# Computed formation energy, shear modulus and transverse speed of sound of crystals that contain zinc

SevenNet 0.13.0 calculations with SevenNet-0 give the formation energy, shear modulus and transverse speed of sound of the 9 crystals that contain zinc listed here.

```
crystal              formation energy (eV/atom)  shear modulus (GPa)  transverse speed of sound (km/s)
ZnCd3HgTe4Se (C222)                     -0.4479                   11                              1.35
MgZn2CdTe4 (Cm)                         -0.5879                   12                              1.58
ZnCuSe2 (R3m)                           -0.3945                   12                              1.53
ZnCd2TeSeS (Pmm2)                       -0.5828                   14                              1.64
ZnCd2HgS4 (P1)                          -0.5376                   17                              1.80
Mg2ZnCd2O5 (Cm)                         -1.7542                   33                              2.57
Zn2Ga2CdGeO8 (Cm)                       -1.5260                   36                              2.47
Mg2Zn3CdO6 (P31m)                       -1.7930                   38                              2.81
Zn2CdCo6Si3 (Cmmm)                      -0.2950                   54                              2.64
```

Where the transverse speed of sound is higher, the shear modulus is usually higher too. Mg2ZnCd2O5 and Zn2Ga2CdGeO8 run against this trend. The transverse speed of sound of Mg2ZnCd2O5 is higher (2.57 km/s against 2.47 km/s), but its shear modulus is lower (33 GPa against 36 GPa). A mean transverse speed of sound of 2.62 km/s holds for the 3 crystals that contain oxygen, compared with 1.76 km/s for the others.